Distance to the site's neighbours and change in volume per atom of point defects in crystals that contain oxygen

Table 1 lists the distance to the site's neighbours and change in volume per atom of 7 point defects in crystals that contain oxygen, calculated at the PET-OMat-S+D3(BJ) level with UPET.

| crystal | crystal structure | defect | mean distance to neighbours (Å) | change in volume (%) |
|---|---|---|---|---|
| Sr2NiTeO6 | I4/m | Lu-doped, cell of 30 atoms | 2.493 | -0.996 |
| ZnAl2O4 | spinel | 12.5% Ga | 1.870 | -0.777 |
| TaAlO4 | Cmmm | W-doped, cell of 24 atoms | 2.003 | -0.160 |
| ZnO | wurtzite | 6.25% Al | 1.804 | 0.066 |
| AlGaO3 | Cm | 16.7% Sn | 2.071 | 1.995 |
| ZnSiO3 | R32 | Ga-doped, cell of 40 atoms | 2.003 | 2.071 |
| ScTaO4 | P2/c | Ge-doped, cell of 24 atoms | 2.376 | 4.944 |

No clear relation between distance to the site's neighbours and change in volume per atom is apparent in this table. At 2.493 Å, the distance to the site's neighbours of Lu-doped Sr2NiTeO6 is the largest in the table. That of ZnO with 6.25% Al, 1.804 Å, is the smallest. A mean distance to the site's neighbours of 1.892 Å is found for the 3 crystals that contain zinc, and one of 2.236 Å for all others.